The table lists 9 crystals that contain vanadium with their formation energy and volume per atom. We calculate all values with PBE+U in VASP.

```
crystal             formation energy (eV/atom)  volume per atom (Å³)
Nb2VMn2O8 (C2/c)                        −2.627                 12.23
VNiAsO5 (C2/c)                          −1.873                 12.23
Sr3V2O5F2 (I4/mmm)                      −3.154                 14.07
Ba3Nb2VO9 (P-3m1)                       −3.196                 14.21
LiLaV3O8 (P3)                           −2.772                 12.30
VFe2Co3O8 (R-3m)                        −1.713                 10.82
K3HoV2O8 (P-3m1)                        −2.740                 17.09
LuV4Ag3O12 (C2/m)                       −2.056                 11.06
V2In3O9 (P2_1)                          −2.100                 12.71
```

The table shows a trend. The volume per atom is usually smaller in crystals whose formation energy is higher. An exception is K3HoV2O8 against Sr3V2O5F2: K3HoV2O8 has the higher formation energy of the two (−2.740 eV/atom against −3.154 eV/atom), yet its volume per atom of 17.09 Å³ is larger than that of Sr3V2O5F2 (14.07 Å³). LiLaV3O8 and K3HoV2O8 match closely in formation energy, at −2.772 eV/atom and −2.740 eV/atom. In volume per atom they differ clearly, with 12.30 Å³ and 17.09 Å³.